Calculated density and volume per atom for crystals that contain tellurium

This memo covers 11 crystals that contain tellurium. For each one the table gives density and volume per atom, as calculated with PBE+D3(BJ) in VASP 6.6.1.

| crystal | structure | density (g/cm³) | volume per atom (Å³) |
|---|---|---|---|
| InTe | P-6m2 | 5.72 | 35.19 |
| TiSnTe2Se2 | Pm | 6.02 | 26.67 |
| Zr2Te3Se | P-6m2 | 6.38 | 27.95 |
| BiSb3Te3SeS2 | Cm | 6.46 | 28.30 |
| TiSnTe4 | P3m1 | 6.58 | 28.46 |
| GaTlTeSe | P6_3mc | 6.66 | 29.95 |
| VWTeS3 | Pmn2_1 | 6.79 | 18.70 |
| Mo4Te4Se3S | P3m1 | 7.48 | 21.53 |
| MoTeC | Cmc2_1 | 7.83 | 16.66 |
| TaWTe2S2 | P-6m2 | 8.95 | 21.15 |
| Os2TeSe3 | P3m1 | 9.72 | 21.22 |

For volume per atom, the range runs from 16.66 Å³ for MoTeC up to 35.19 Å³ for InTe. In most cases a larger volume per atom goes along with a lower density. GaTlTeSe goes against this: its volume per atom is larger than that of TiSnTe2Se2 (29.95 Å³ against 26.67 Å³), yet its density is higher (6.66 g/cm³ against 6.02 g/cm³). For GaTlTeSe, the heavier atoms (120.17 u on average, versus 96.62 u for TiSnTe2Se2) are what make it denser, even though each atom takes up more space than in TiSnTe2Se2. Mo4Te4Se3S and Os2TeSe3 have nearly the same volume per atom (21.53 Å³ and 21.22 Å³), but their values for density differ clearly: 7.48 g/cm³ against 9.72 g/cm³.